### Point defects in crystals that contain sulfur: substitution energy and change in volume per atom

Set out below are the substitution energy and change in volume per atom of 14 point defects in crystals that contain sulfur. Every value was calculated with SevenNet, using SevenNet-0+D3(BJ).

```
crystal    crystal structure                      defect  substitution energy (eV)  change in volume (%)
ZrSnS4                  P3m1  Al-doped, cell of 24 atoms                    −1.089                −1.550
Sn2SeS3                 P3m1   V-doped, cell of 36 atoms                    −1.043                −2.525
W3MoSe3S5               P3m1  Sb-doped, cell of 36 atoms                     1.193                 0.735
MgIn4HgS8              F-43m  Au-doped, cell of 56 atoms                     0.410                −0.770
SnS2                  P6_3mc  As-doped, cell of 24 atoms                     1.172                −0.497
In4TeSe2S               P3m1   P-doped, cell of 32 atoms                     0.788                −1.406
HfSn3SeS7                R3m  Ga-doped, cell of 48 atoms                     0.047                −0.792
W4Se5S3                   Cm  Bi-doped, cell of 24 atoms                     2.032                 3.160
IrS2                    Pnma   P-doped, cell of 48 atoms                    −0.188                −0.293
Mo4Se3S5                P3m1  Fe-doped, cell of 36 atoms                     2.115                −0.145
WMoS4                  P-6m2  Re-doped, cell of 24 atoms                     1.673                 1.059
HfSnSe2S2               P3m1   N-doped, cell of 24 atoms                     1.210                −1.136
HfSeS                   P3m1   P-doped, cell of 27 atoms                     1.548                −0.447
SnSeS                     Cm  Al-doped, cell of 24 atoms                    −0.928                −2.026
```

The substitution energy and the change in volume per atom broadly rise together: where the one is higher, the other is usually larger as well. The tendency does not hold for N-doped HfSnSe2S2 and P-doped IrS2. Although the substitution energy of N-doped HfSnSe2S2 is higher (1.210 eV as against −0.188 eV), its change in volume per atom of −1.136 % is smaller than the −0.293 % of P-doped IrS2. At 3.160 %, the change in volume per atom of Bi-doped W4Se5S3 is the largest in the table, whereas that of V-doped Sn2SeS3, at −2.525 %, is the smallest.